### Bismuth-doped crystals, with calculated distance to the site's neighbours and maximum gap near the Fermi level

Listed below are 12 bismuth-doped crystals together with their distance to the site's neighbours and maximum gap near the Fermi level. The values come from rev-vdW-DF2 calculations performed in VASP 6.6.1.

\begin{tabular}{lrrrr}
\hline
crystal & crystal structure & defect & mean distance to neighbours (Å) & max. gap near the Fermi level (eV) \\
\hline
GeSnTeS & R3m & Bi-doped, cell of 28 atoms & 3.0349 & 0.335 \\
WMo3Te5Se3 & P3m1 & Bi-doped, cell of 36 atoms & 2.9013 & 0.342 \\
Mo2TeSeS2 & P3m1 & Bi-doped, cell of 24 atoms & 2.8637 & 0.372 \\
W2Te2SeS & P3m1 & Bi-doped, cell of 24 atoms & 2.8723 & 0.403 \\
MoTeSe & P-6m2 & Bi-doped, cell of 24 atoms & 2.8365 & 0.455 \\
MoTe2 & P6\_3/mmc & Bi-doped, cell of 24 atoms & 2.8657 & 0.486 \\
Mo4Te5Se3 & Pm & Bi-doped, cell of 24 atoms & 2.8796 & 0.570 \\
WTe2 & P6\_3/mmc & Bi-doped, cell of 24 atoms & 2.8821 & 0.611 \\
ZnPbS2 & P6\_3mc & Bi-doped, cell of 32 atoms & 2.6626 & 0.643 \\
Zr2HfS6 & P-3m1 & Bi-doped, cell of 36 atoms & 2.7026 & 0.706 \\
HfSnS4 & P-3m1 & Bi-doped, cell of 24 atoms & 2.7152 & 0.837 \\
Ga2SeS & P-6m2 & Bi-doped, cell of 32 atoms & 2.6990 & 0.849 \\
\hline
\end{tabular}

The maximum gap near the Fermi level is largest for Bi-doped Ga2SeS and smallest for Bi-doped GeSnTeS, with values of 0.849 eV and 0.335 eV respectively. The distances to the site's neighbours and maximum gaps near the Fermi level broadly run against each other: where the distance to the site's neighbours is larger, the maximum gap near the Fermi level is mostly smaller. The trend does not hold for Bi-doped WTe2 and Bi-doped Mo2TeSeS2. Although the distance to the site's neighbours of Bi-doped WTe2 is larger (2.8821 Å compared with 2.8637 Å), its maximum gap near the Fermi level of 0.611 eV is larger than the 0.372 eV of Bi-doped Mo2TeSeS2. Averaged over the 8 crystals that contain tellurium, the maximum gap near the Fermi level is 0.447 eV. The remaining crystals average 0.759 eV. Bi-doped W2Te2SeS and Bi-doped WTe2 have nearly the same distance to the site's neighbours (2.8723 Å and 2.8821 Å) but clearly different maximum gaps near the Fermi level (0.403 eV and 0.611 eV).